The table below lists the shear modulus and lattice thermal conductivity at 300 K of 6 crystals of two elements, all calculated with PBEsol in Quantum ESPRESSO 7.5.

```
crystal	shear modulus (GPa)	lattice thermal conductivity at 300 K (W/(m K))
MgF2 (rutile)	51	19.6
SrTe (rock salt)	22	9.3
Li2O (antifluorite)	71	19.8
GeC (R-3m)	133	140.4
La2S3 (P-3m1)	22	2.7
CdAs2 (I4_122)	20	3.0
```

Looking down the shear modulus column, the values run from 20 GPa for CdAs2 up to 133 GPa for GeC. Crystals with a higher lattice thermal conductivity at 300 K tend, on the whole, to have a higher shear modulus as well. Compare CdAs2 with La2S3: CdAs2 has the higher lattice thermal conductivity at 300 K, 3.0 W/(m K) as against 2.7 W/(m K), and yet its shear modulus (20 GPa) is lower than that of La2S3 (22 GPa).